## Computed lattice parameter c, volume per atom and density of crystals of space group P4/nmm that contain silicon

This file holds lattice parameter c, volume per atom and density for 8 crystals of space group P4/nmm that contain silicon. The values come from CHGNet 0.3.0 calculations run in the chgnet package. The mean atomic mass is not a calculated result. It follows from the formula.

| crystal | c (Å) | volume per atom (Å³) | density (g/cm³) | mean atomic mass (u) |
|---|---|---|---|---|
| DyPt2Si2 | 9.9525 | 17.4 | 11.6 | 122 |
| LaPt2Si2 | 9.8344 | 18.5 | 10.5 | 117 |
| YPt2Si2 | 10.0114 | 17.4 | 10.2 | 107 |
| CeCoSi | 6.5049 | 18.1 | 6.9 | 76 |
| CeFeSi | 6.5153 | 18.0 | 6.9 | 75 |
| LaCoSi | 7.2879 | 20.0 | 6.3 | 75 |
| LaMnSi | 7.5995 | 20.6 | 6.0 | 74 |
| ZrCuSi2 | 9.2497 | 15.5 | 5.6 | 53 |

In most cases, the mean atomic mass is higher where the density is higher. This is a tendency, not a rule. For the 3 crystals that contain platinum, the density averages 10.8 g/cm³. For the remaining crystals it averages 6.3 g/cm³.